Crystals that contain titanium, with calculated volume per atom, bulk modulus and Young's modulus

The following 18 crystals that contain titanium were calculated with PET-OMat-S in UPET 0.3.1, and the table reports their volume per atom, bulk modulus and Young's modulus.

| crystal | structure | volume per atom (Å³) | bulk modulus (GPa) | Young's modulus (GPa) |
|---|---|---|---|---|
| TiNb4Ru5 | P4/mmm | 15.8 | 221.7 | 168.70 |
| TiNb2C3 | Immm | 11.0 | 278.0 | 419.06 |
| Hf2TiVO8 | C2/m | 11.6 | 212.0 | 264.45 |
| ZrTiAl6 | I4mm | 16.6 | 101.5 | 180.53 |
| ZrTi2Nb2N5 | Cm | 10.7 | 262.4 | 329.09 |
| Ti2NiRuSi2 | P2_1/m | 13.9 | 175.1 | 200.09 |
| TiPd3 | Cu3Au type | 15.1 | 167.7 | 219.61 |
| TiCu4Mo | F-43m | 13.3 | 153.1 | 147.30 |
| Ti4AlCuSe8 | F-43m | 21.6 | 71.7 | 80.79 |
| ZrHfTiCN2 | Amm2 | 11.5 | 237.9 | 377.47 |
| TiNiWMoGe8 | Pm | 16.3 | 110.9 | 163.27 |
| TiCoP | half-Heusler | 13.5 | 182.8 | 254.85 |
| TiTaNbN3 | P-62c | 11.2 | 271.6 | 393.56 |
| TiTaNb2Rh4 | Amm2 | 15.8 | 210.2 | 188.73 |
| TiNb4CN4 | R3m | 10.9 | 273.1 | 304.59 |
| Ti4AlPbC2 | P-6m2 | 14.9 | 127.0 | 220.52 |
| Ti4FeCo3 | Im-3m | 13.1 | 158.3 | 172.06 |
| TiNiPt2Si4 | Pm | 14.7 | 151.2 | 135.54 |

The bulk moduli and volumes per atom broadly run against each other: where the bulk modulus is higher, the volume per atom is mostly smaller. The trend does not hold for TiNb4Ru5 and TiCu4Mo. Although the bulk modulus of TiNb4Ru5 is higher (221.7 GPa compared with 153.1 GPa), its volume per atom of 15.8 Å³ is larger than the 13.3 Å³ of TiCu4Mo.